### Crystals that contain zirconium: mean nearest-neighbour distance and basal-plane product of resistivity and mean free path

Here we compare 11 crystals that contain zirconium by their mean nearest-neighbour distance and basal-plane product of resistivity and mean free path. All values come from calculations with PBEsol in GPAW.

```
crystal,structure,mean nearest-neighbour distance (Å),basal-plane product of resistivity and mean free path (×10⁻¹⁶ Ω m²)
ZrS,P4/nmm,2.588,6.64
ZrAl,P4/mmm,2.968,8.41
ZrHfCO,P4/mmm,2.279,8.70
Zr2Cd,I4/mmm,3.027,12.08
Zr2C,R-3m,2.277,12.91
ZrTi,WC type,3.001,14.01
Zr2VC3,P-3m1,2.226,15.68
Zr2CN,R3m,2.144,16.43
ZrTaN2,P-6m2,2.212,18.66
ZrB2,P6/mmm,2.055,21.99
ZrHfN2,P-6m2,2.261,27.55
```

Of all entries, ZrHfN2 has the largest basal-plane product of resistivity and mean free path, at 27.55 ×10⁻¹⁶ Ω m², and ZrS the smallest basal-plane product of resistivity and mean free path, at 6.64 ×10⁻¹⁶ Ω m². As a rule, the mean nearest-neighbour distance is smaller where the basal-plane product of resistivity and mean free path is larger. Zr2Cd runs against this tendency: its basal-plane product of resistivity and mean free path is larger than that of ZrS (12.08 ×10⁻¹⁶ Ω m² against 6.64 ×10⁻¹⁶ Ω m²), yet its mean nearest-neighbour distance is larger (3.027 Å against 2.588 Å).